**Table of shear modulus, elastic constant C12 and band gap for crystals with the zinc-blende structure**

Below are the shear modulus, elastic constant C12 and band gap of 8 crystals with the zinc-blende structure. Every value was computed with TPSS using VASP 6.6.1.

| crystal | shear modulus (GPa) | C12 (GPa) | band gap (eV) |
|---|---|---|---|
| AlAs | 40.9 | 52.1 | 1.5 |
| GaP | 52.7 | 55.0 | 1.7 |
| InP | 30.8 | 46.8 | 0.6 |
| AlSb | 29.6 | 38.0 | 1.3 |
| InAs | 24.9 | 39.5 | 0.0 |
| AlN | 121.2 | 157.1 | 3.3 |
| CdSe | 14.8 | 51.5 | 0.7 |
| AlP | 48.3 | 64.1 | 1.7 |

The band gap is largest for AlN and smallest for InAs, at 3.3 eV and 0.0 eV respectively. The shear modulus and the band gap go roughly together in this table, in that a higher shear modulus usually comes with a larger band gap. This does not hold for InP and AlSb. The shear modulus of InP is higher (30.8 GPa against 29.6 GPa), but its band gap of 0.6 eV is smaller than the 1.3 eV of AlSb. Of the crystals in the table, 4 contain aluminium. Their mean band gap is 1.9 eV, while that of the others is 0.8 eV.